The table below lists the density of states near the Fermi level, mean nearest-neighbour distance, band gap and layer spacing of 6 sheets that contain sulfur. All values were calculated with LDA in VASP.

```
crystal                      form  DOS within 0.2 eV of the Fermi level (states/eV per atom)  mean nearest-neighbour distance (Å)  band gap (eV)  layer spacing (Å)
HfSnSeS3                 2 layers                                                        0.1                                2.542           0.00             5.8175
TiSnSe2S2                2 layers                                                        0.2                                2.483           0.00             5.7925
HfTeS                    3 layers                                                        0.3                                2.618           0.00             6.2025
TaS2                     2 layers                                                        0.5                                2.447           0.00             5.7123
VS2                      3 layers                                                        0.6                                2.308           0.00             5.5479
NbSeS      turned 180°, Se over S                                                        0.9                                2.497           0.00             6.5608
```

Of the crystals in the table, NbSeS has the largest layer spacing, at 6.5608 Å, and VS2 has the smallest layer spacing, at 5.5479 Å. Crystals with a larger mean nearest-neighbour distance mostly have a larger layer spacing as well, although this is a tendency and not a strict rule. An exception is HfSnSeS3: its mean nearest-neighbour distance is larger than that of NbSeS (2.542 Å against 2.497 Å), yet its layer spacing is smaller (5.8175 Å against 6.5608 Å).